This page collects the formation energy and mean nearest-neighbour distance of 10 crystals of space group Cm, as calculated with r2SCAN in GPAW 26.7.0. The column for mean atomic mass is derived from the formula alone and is not a calculated result.

```
crystal	formation energy (eV/atom)	mean atomic mass (u)	mean nearest-neighbour distance (Å)
Ge2Bi2Te4S	-0.098	123	2.725
TaW3Si5	-0.225	97	2.546
HfW3Si5	-0.199	97	2.563
TaNbN	-1.052	96	2.150
AlGa2Sb3	-0.254	89	2.655
Ta3Nb3AsP5	-1.006	88	2.540
Al3Ga2Sb4As	-0.304	78	2.583
V2W2BC3	0.054	65	2.000
ZrSi5Ge4C2	0.108	46	2.132
Si3SnC2	0.568	38	1.971
```

The mean nearest-neighbour distance is largest for Ge2Bi2Te4S and smallest for Si3SnC2, at 2.725 Å and 1.971 Å respectively. Crystals with a larger mean nearest-neighbour distance mostly show a higher mean atomic mass as well, with some exceptions. Comparing Al3Ga2Sb4As and TaNbN shows an exception. The mean nearest-neighbour distance is larger for Al3Ga2Sb4As (2.583 Å) than for TaNbN (2.150 Å). The mean atomic mass, however, is lower for Al3Ga2Sb4As (78 u) than for TaNbN (96 u). AlGa2Sb3 and TaW3Si5 go against the tendency as well. With 2.655 Å, AlGa2Sb3 has the larger mean nearest-neighbour distance (the figure for TaW3Si5 is 2.546 Å), but at 89 u its mean atomic mass is lower than that of TaW3Si5, 97 u. TaNbN and ZrSi5Ge4C2 have almost the same mean nearest-neighbour distance (2.150 Å and 2.132 Å), but their mean atomic mass differs clearly: 96 u against 46 u.